Crystals that contain aluminium: minimum direct gaps

Below are 18 crystals that contain aluminium. The columns give their minimum direct gaps. These values come from HSE06 calculations in PySCF 2.15.1. All structures had been relaxed with PBEsol before this step. Mean atomic mass is taken from the formula. It is not part of the computed results.

| crystal | structure | minimum direct gap (eV) | mean atomic mass (u) |
|---|---|---|---|
| Al2GaN3 | P-3m1 | 5.3 | 27.62 |
| InAlSb2 | I-42d | 1.2 | 96.33 |
| Al4Sb2AsP | P3m1 | 0.9 | 57.17 |
| AlCuTe2 | I-42d | 2.0 | 86.43 |
| GaAlN2 | Pmc2_1 | 4.3 | 31.18 |
| AlIn2As2P | Imm2 | 1.2 | 72.91 |
| AlN | rock salt | 7.2 | 20.49 |
| Al3InN4 | P3m1 | 2.5 | 31.47 |
| Al4SbAs2P | Amm2 | 1.5 | 51.31 |
| InAlN2 | P3m1 | 2.1 | 42.45 |
| AlCuSe2 | I-42d | 1.9 | 62.12 |
| AlIn3Sb4 | P3m1 | 0.6 | 107.31 |
| AlInSbAs | Pmm2 | 0.8 | 84.62 |
| AlGa2Sb3 | P3m1 | 0.9 | 88.62 |
| Al2InP2N | I-4m2 | 1.1 | 40.79 |
| AlTlSb2 | P-4m2 | 0.2 | 118.72 |
| ScAl2GaN4 | P-42m | 4.7 | 28.08 |
| Al3SbP2 | P3m1 | 1.4 | 44.11 |

Of all crystals here, AlN has the largest minimum direct gap. Its value is 7.2 eV. The smallest minimum direct gap is that of AlTlSb2, at 0.2 eV. The minimum direct gap mostly falls as the mean atomic mass grows. A few crystals may break this pattern. AlCuTe2 and Al2InP2N go against this tendency. AlCuTe2 has the higher mean atomic mass, 86.43 u against 40.79 u. Yet its minimum direct gap is larger, 2.0 eV against 1.1 eV. InAlSb2 and Al4Sb2AsP are also an exception. InAlSb2 has the higher mean atomic mass, with 96.33 u against 57.17 u. Yet its minimum direct gap is larger, with 1.2 eV against 0.9 eV. Calculations of this kind do not show whether all of these crystals can be made. Some exist only on paper.